# Tin-doped crystals: calculated change in volume per atom, distance to the site's neighbours and density of states near the Fermi level

The table lists the change in volume per atom, distance to the site's neighbours and density of states near the Fermi level of 11 tin-doped crystals. We calculate all values with r2SCAN in the unnamed plane-wave code.

```
crystal   crystal structure                                                              defect  change in volume (%)  mean distance to neighbours (Å)  DOS within 0.4 eV of the Fermi level (states/eV per atom)
Tl                      hcp  Sn-doped, −1% biaxial strain in the (0001) plane, cell of 36 atoms                  -0.2                             3.47                                                       0.42
ZrAl3                I4/mmm                                          Sn-doped, cell of 40 atoms                   1.0                             2.95                                                       0.26
AlP               NiAs type                                          Sn-doped, cell of 72 atoms                   1.0                             2.62                                                       0.15
Nb4Al3               P6/mmm                                          Sn-doped, cell of 28 atoms                   1.2                             2.88                                                       0.77
Sc5Ge3             P6_3/mcm                                          Sn-doped, cell of 32 atoms                   1.4                             3.06                                                       0.58
Zr2Ti3N5               R-3m                                          Sn-doped, cell of 40 atoms                   1.7                             2.18                                                       0.40
Fe3Ge                 Fm-3m                                          Sn-doped, cell of 32 atoms                   2.1                             2.59                                                       0.79
YSi3                 I4/mmm                                          Sn-doped, cell of 32 atoms                   2.1                             2.74                                                       0.34
TaMoN2                P-3m1                                          Sn-doped, cell of 32 atoms                   2.3                             2.37                                                       0.38
MoP                 WC type                                          Sn-doped, cell of 36 atoms                   2.3                             2.61                                                       0.42
VO2                P4_2/mnm                                          Sn-doped, cell of 24 atoms                   3.2                             2.04                                                       0.37
```

A larger distance to the site's neighbours mostly goes with a smaller change in volume per atom in this set. Compared with Sn-doped Zr2Ti3N5, Sn-doped MoP has a larger distance to the site's neighbours (2.61 Å against 2.18 Å), yet a larger change in volume per atom (2.3 % against 1.7 %), contrary to the trend. Averaged over the 3 crystals that contain aluminium, the change in volume per atom is 1.1 %. The other crystals give a mean of 1.9 %. Of all entries, Sn-doped VO2 shows the largest change in volume per atom, at 3.2 %, while Sn-doped Tl shows the smallest change in volume per atom, at -0.2 %.